Results for crystals that contain manganese: maximum atomic spin moments

For 12 crystals that contain manganese, the maximum atomic spin moments were calculated with SCAN, using VASP 6.6.1, and the results are collected in the table. All calculations start from structures that were relaxed earlier with PBE. The mean atomic mass in the table is not a calculated result but follows directly from the formula.

```
crystal              mean atomic mass (u)  max. spin moment of an atom (μB)
Ba2MnNiO6 (P4/mmm)                   48.4                              2.60
BaCaMn2O6 (P4/mmm)                   38.3                              2.61
Mn6GaSn (P-6m2)                      64.8                              3.17
MnFe2Co2Ni7 (Pmmm)                   57.9                              3.55
MnFe2Pt (P3m1)                       90.4                              3.57
Mn2CoCuGeSn (P-6m2)                  70.6                              3.62
MnCu7Sb4 (Amm2)                      82.2                              3.62
MnPtS2 (P-3m1)                       78.5                              3.95
MnCoNi3Pd3 (P-4m2)                   76.2                              4.07
MnPtSe2 (P-3m1)                     102.0                              4.10
Mn2TeSe (P-6m2)                      79.1                              4.24
MnHgSe2 (R3m)                       103.4                              4.45
```

Of all crystals in the table, MnHgSe2 has the largest maximum atomic spin moment, at 4.45 μB, and Ba2MnNiO6 the smallest, at 2.60 μB. The maximum atomic spin moment and the mean atomic mass move mostly in the same direction: a larger maximum atomic spin moment usually goes with a higher mean atomic mass. The maximum atomic spin moment of MnCoNi3Pd3 is larger than that of MnFe2Pt, 4.07 μB compared with 3.57 μB, and still its mean atomic mass is lower: 76.2 u for MnCoNi3Pd3, 90.4 u for MnFe2Pt. For the 3 crystals that contain selenium, the maximum atomic spin moment averages 4.26 μB. The others average 3.42 μB. MnFe2Co2Ni7 and MnFe2Pt have nearly the same maximum atomic spin moment, 3.55 μB and 3.57 μB, but clearly different mean atomic mass: 57.9 u against 90.4 u.